**Distance to the site's neighbours, change in volume per atom and substitution energy in bismuth-doped crystals**

What follows is a table of distance to the site's neighbours, change in volume per atom and substitution energy for 8 bismuth-doped crystals, all of it calculated with rev-vdW-DF2 in CP2K.

| crystal | crystal structure | defect | mean distance to neighbours (Å) | change in volume (%) | substitution energy (eV) |
|---|---|---|---|---|---|
| TiS2 | CdI2 type | Bi-doped, cell of 27 atoms | 2.70 | 4.592 | 5.1 |
| ZrCo2Si2 | I4/mmm | Bi-doped, cell of 25 atoms | 3.02 | 3.102 | 4.9 |
| CdGeAs2 | I-42d | Bi-doped, cell of 40 atoms | 2.81 | 2.327 | 1.1 |
| TaWSe2S2 | P-6m2 | Bi-doped, cell of 24 atoms | 2.97 | 1.766 | 2.3 |
| TiSn2Se5S | Cm | Bi-doped, cell of 27 atoms | 2.87 | 1.560 | 0.3 |
| HfSnTe2S2 | P3m1 | Bi-doped, −0.5% biaxial strain in the (0001) plane, cell of 24 atoms | 2.93 | 1.034 | 0.3 |
| SnSb2Te4 | R-3m | Bi-doped, cell of 28 atoms | 3.21 | 0.465 | 0.6 |
| ScInTe3 | Cmc2_1 | Bi-doped, cell of 30 atoms | 3.04 | -0.167 | 1.6 |

- The change in volume per atom and the distance to the site's neighbours largely move against each other: the larger the one, the smaller the other, as a rule.
- The rule does not hold for Bi-doped ZrCo2Si2 compared with Bi-doped TiSn2Se5S. Its change in volume per atom is larger (3.102 % versus 1.560 %), but its distance to the site's neighbours is larger (3.02 Å versus 2.87 Å).
- The changes in volume per atom range from -0.167 % for Bi-doped ScInTe3 up to 4.592 % for Bi-doped TiS2.

These are neutral defects, with energies counted for atoms exchanged with the pure elements.